For 10 crystals of space group P-4m2, the table reports the elastic constant C44, Young's modulus, bulk modulus and density as calculated with PET-OMat-S in UPET 0.3.1.

```
crystal,C44 (GPa),Young's modulus (GPa),bulk modulus (GPa),density (g/cm³)
Hg2TeS,17.0,35.7,41,7.33
GeSnPbC,32.3,65.5,58,7.07
Na2MnCoAs2,24.6,66.0,41,4.68
CdCo3O4,40.9,72.6,116,5.50
LiNd2AgSb4,31.8,77.9,56,7.17
AlInP2,49.0,96.2,71,3.61
Li12ReMoN8,62.8,158.8,78,3.64
Ni3Pt3Sn2,64.0,159.4,178,13.86
ScAl5N6,109.5,242.8,178,3.24
RuW7,81.7,289.3,278,17.82
```

As a rule, the bulk modulus is higher where the elastic constant C44 is higher, with some exceptions. One exception involves AlInP2 and CdCo3O4. The elastic constant C44 of AlInP2 (49.0 GPa) exceeds that of CdCo3O4 (40.9 GPa), while its bulk modulus (71 GPa) is lower than that of CdCo3O4 (116 GPa).

Li12ReMoN8 and Ni3Pt3Sn2 have nearly the same elastic constant C44 (62.8 GPa and 64.0 GPa) but clearly different bulk moduli (78 GPa and 178 GPa). The elastic constant C44 ranges from 17.0 GPa for Hg2TeS to 109.5 GPa for ScAl5N6.